# The Young's modulus and volume per atom of crystals of space group Pm-3m from calculation

Listed below are the Young's modulus and volume per atom of 18 crystals of space group Pm-3m. All values were calculated with PET-OMat-S in UPET 0.3.1.

| crystal | Young's modulus (GPa) | volume per atom (Å³) |
|---|---|---|
| Sc4CN3 | 280.48 | 11.842 |
| Cd4TeS3 | 75.79 | 23.075 |
| MnAlCo2 | 241.79 | 11.566 |
| ZrHf3N4 | 340.95 | 11.767 |
| NdB6 | 253.17 | 10.091 |
| Hf4C3N | 441.48 | 12.305 |
| CdNi3C | 165.25 | 11.463 |
| Mg3ZnO4 | 250.66 | 9.789 |
| Y4PN3 | 210.52 | 16.976 |
| ScIn3N4 | 246.93 | 12.706 |
| GaCd3C | 29.73 | 20.425 |
| Zr3WN4 | 285.23 | 11.615 |
| Ca3SeC | 98.46 | 24.254 |
| Cr3GaN | 215.75 | 11.207 |
| NaLi3Cl4 | 46.31 | 18.802 |
| LaLu3S4 | 90.79 | 21.058 |
| Ni3RuSi8 | 115.55 | 13.755 |
| Ca3GeP | 55.58 | 31.353 |

Of all entries, Hf4C3N has the highest Young's modulus and GaCd3C the lowest Young's modulus, with 441.48 GPa and 29.73 GPa. Crystals with a higher Young's modulus tend to have a smaller volume per atom. Hf4C3N runs against this tendency: its Young's modulus is higher than that of Cr3GaN (441.48 GPa vs. 215.75 GPa), but its volume per atom is larger (12.305 Å³ vs. 11.207 Å³). The 7 crystals that contain nitrogen have a mean Young's modulus of 288.76 GPa, the others one of 129.37 GPa.